## Crystals that contain zirconium: densities of states near the Fermi level

This table holds calculated densities of states near the Fermi level for 7 crystals that contain zirconium. The method was BLYP, and the program was Quantum ESPRESSO. Structures come from an earlier relaxation with r2SCAN. The mean atomic mass is not a calculated result. It follows from the formula.

| crystal | structure | mean atomic mass (u) | DOS within 0.2 eV of the Fermi level (states/eV per atom) |
|---|---|---|---|
| ZrPd | CsCl type | 99 | 1.215 |
| ZrHf4N5 | I4/mmm | 88 | 0.314 |
| ZrO | P-62m | 54 | 0.043 |
| ZrCoF6 | Fm-3m | 33 | 0.942 |
| ZrN | rock salt | 53 | 0.342 |
| ZrCuF6 | Fm-3m | 34 | 0.510 |
| SrZrPI | R3m | 84 | 0.409 |

The density of states near the Fermi level gives no useful guide to the mean atomic mass for these crystals.